## A table of crystals that contain gallium with their volume per atom, Young's modulus and bulk modulus

Calculations with PBE in CP2K give the volume per atom, Young's modulus and bulk modulus for the 9 crystals that contain gallium in the table below.

```
crystal,volume per atom (Å³),Young's modulus (GPa),bulk modulus (GPa)
GaInN2 (P3m1),14.086,176.1,137
GaInBi2O6 (R3),14.489,126.1,129
YGaN2 (P3m1),15.240,103.5,119
AlGa2BP4 (P-42m),18.359,153.0,92
Al2GaP3 (Imm2),20.929,121.2,81
LuGa3 (Cu3Au type),18.825,92.0,67
LiGaS2 (R-3m),16.900,93.7,57
Al2GaInSb2As2 (Fmm2),28.350,75.3,51
GaInSbAs (R3m),30.279,66.5,46
```

Of all the crystals in the table, GaInSbAs has the largest volume per atom, 30.279 Å³, and GaInN2 the smallest, 14.086 Å³. In most of the table, the volume per atom falls as the bulk modulus rises, so that a higher bulk modulus tends to come with a smaller volume per atom. Al2GaP3 and LiGaS2 go against the tendency. Although the bulk modulus of Al2GaP3 is higher (81 GPa versus 57 GPa), its volume per atom is larger than that of LiGaS2 (20.929 Å³ versus 16.900 Å³).